### Crystals that contain oxygen: bulk modulus, mean nearest-neighbour distance, shear modulus and transverse speed of sound

We ran vdW-DF3-opt2 in Quantum ESPRESSO on 8 crystals that contain oxygen. What came out is the bulk modulus, mean nearest-neighbour distance, shear modulus and transverse speed of sound you see in the table.

```json
[
  {"crystal": "La3MgO (Pm-3m)", "bulk modulus (GPa)": 60, "mean nearest-neighbour distance (Å)": 2.755, "shear modulus (GPa)": 33.64, "transverse speed of sound (km/s)": 2.4},
  {"crystal": "Y3MgO (Pm-3m)", "bulk modulus (GPa)": 73, "mean nearest-neighbour distance (Å)": 2.598, "shear modulus (GPa)": 49.65, "transverse speed of sound (km/s)": 3.3},
  {"crystal": "Ca2AuBrO2 (R-3m)", "bulk modulus (GPa)": 63, "mean nearest-neighbour distance (Å)": 2.275, "shear modulus (GPa)": 22.32, "transverse speed of sound (km/s)": 2.0},
  {"crystal": "Zn3CdO4 (Pm-3m)", "bulk modulus (GPa)": 164, "mean nearest-neighbour distance (Å)": 2.218, "shear modulus (GPa)": 57.95, "transverse speed of sound (km/s)": 2.9},
  {"crystal": "ZnO (rock salt)", "bulk modulus (GPa)": 180, "mean nearest-neighbour distance (Å)": 2.146, "shear modulus (GPa)": 67.75, "transverse speed of sound (km/s)": 3.1},
  {"crystal": "ZnCuO2 (P4/mmm)", "bulk modulus (GPa)": 188, "mean nearest-neighbour distance (Å)": 2.119, "shear modulus (GPa)": 54.25, "transverse speed of sound (km/s)": 2.8},
  {"crystal": "CuO (rock salt)", "bulk modulus (GPa)": 198, "mean nearest-neighbour distance (Å)": 2.103, "shear modulus (GPa)": 36.80, "transverse speed of sound (km/s)": 2.3},
  {"crystal": "ScAlO3 (R3c)", "bulk modulus (GPa)": 186, "mean nearest-neighbour distance (Å)": 1.919, "shear modulus (GPa)": 101.81, "transverse speed of sound (km/s)": 5.0}
]
```

Now compare the transverse speed of sound with the shear modulus. A higher transverse speed of sound mostly comes with a higher shear modulus. But look at Y3MgO and Zn3CdO4. Y3MgO has the higher transverse speed of sound, 3.3 km/s against 2.9 km/s. Yet its shear modulus is lower: 49.65 GPa against 57.95 GPa. For the transverse speed of sound, the two ends are ScAlO3 at 5.0 km/s and Ca2AuBrO2 at 2.0 km/s.